# Results for films that contain iron: density of states near the Fermi level, work function and net spin moment per atom

The table lists 11 films that contain iron with their density of states near the Fermi level, work function and net spin moment per atom, all calculated with AM05 in SIESTA 5.4.2. Before these calculations, the structures had been relaxed with PBEsol.

| crystal | crystal structure | film | DOS within 0.2 eV of the Fermi level (states/eV per atom) | work function (eV) | net moment per atom (μB) |
|---|---|---|---|---|---|
| FeCo(010) | P2_1/m | 9.9 Å | 1.0 | 4.68 | 2.2 |
| FeCo3(001) | C2/c | 8.1 Å | 1.1 | 4.89 | 1.8 |
| Fe3CoNiPd(010) | Amm2 | 7.3 Å | 1.0 | 4.27 | 1.8 |
| FePt(110) | P4/mmm | 7.6 Å | 1.1 | 4.77 | 1.7 |
| FeNi(110) | P4/mmm | 8.7 Å | 0.9 | 4.21 | 1.7 |
| MnFeTe2(10-10) | P-3m1 | 14.1 Å | 0.8 | 4.48 | 1.3 |
| Fe2O3(0001) | R-3c | 6.6 Å | 0.8 | 3.88 | 0.9 |
| KFe2As2(101) | I4/mmm | 3.6 Å | 0.6 | 4.00 | 0.9 |
| FeP(100) | Pnma | 10.2 Å | 0.8 | 4.76 | 0.4 |
| LaFeGe3(100) | I4mm | 8.6 Å | 0.7 | 3.66 | 0.2 |
| VAlFeCo(110) | F-43m | 4.0 Å | 0.9 | 4.42 | 0.0 |

- The largest net spin moment per atom in the set belongs to FeCo(010) at 2.2 μB, the smallest to VAlFeCo(110) at 0.0 μB.
- Crystals with a larger net spin moment per atom mostly have a higher density of states near the Fermi level as well, though not in every case.
- One case against the tendency: KFe2As2(101) has a net spin moment per atom of 0.9 μB and VAlFeCo(110) one of 0.0 μB, but the density of states near the Fermi level of KFe2As2(101) (0.6 states/eV per atom) is lower than that of VAlFeCo(110) (0.9 states/eV per atom).